Crystals of space group R-3: static permittivity and formation energy

Below are 16 crystals of space group R-3. For each, the table gives static permittivity and formation energy as calculated with PBE in VASP.

```
crystal    static relative permittivity  formation energy (eV/atom)
BaSnF6                             5.03                       −3.08
Al2O3                              9.82                       −2.96
K2SnH6O6                           7.25                       −1.35
RbAsF6                             4.73                       −2.43
ZnSnCl6                           23.71                       −0.91
MgGeO3                            11.37                       −2.13
LiSbO3                            10.99                       −1.69
Li2MgC2O6                          8.22                       −1.98
NaSbO3                             8.08                       −1.65
LiNbO3                            24.96                       −2.60
ZnCdC2O6                          10.41                       −1.41
La2WO6                            19.14                       −2.93
Sc2AlBiO6                         25.66                       −2.68
LiAsO3                            11.18                       −1.58
BaTiB2O6                          18.67                       −2.82
KSbO3                              7.68                       −1.64
```

In this table, formation energy and static permittivity show no clear relation. Similar formation energy does not mean similar static permittivity here. Al2O3 and La2WO6 have −2.96 eV/atom and −2.93 eV/atom, but 9.82 and 19.14.

Not every crystal here is known to be makeable. Some are only hypothetical.